# Worked example: density of states near the Fermi level, lattice parameter a and density of crystals of space group R-3m that contain nitrogen

The density of states near the Fermi level, lattice parameter a and density of 7 crystals of space group R-3m that contain nitrogen appear in the table that follows. They come from calculations with r2SCAN+rVV10, carried out in VASP 6.6.1.

```
crystal  DOS within 0.2 eV of the Fermi level (states/eV per atom)   a (Å)  density (g/cm³)
Ca2N                                                          0.27  3.5904             2.19
Sr2N                                                          0.29  3.8274             3.56
TaNb3N4                                                       0.45  3.1362             9.83
TaNb4N5                                                       0.47  3.1352             9.48
TiWN2                                                         0.50  2.9850            11.06
Ba2N                                                          0.53  3.9807             4.61
Mo2N                                                          0.54  2.8789             9.55
```

Looking down the density column, the values run from 2.19 g/cm³ for Ca2N up to 11.06 g/cm³ for TiWN2. Crystals with a larger lattice parameter a tend, on the whole, to have a lower density. This does not hold for every pair. Although the lattice parameter a of Ba2N (3.9807 Å) is larger than that of Ca2N (3.5904 Å), the density of Ba2N is higher: 4.61 g/cm³ against 2.19 g/cm³. Going down the group, the density increases without a break: Ca2N 2.19 g/cm³, Sr2N 3.56 g/cm³, Ba2N 4.61 g/cm³.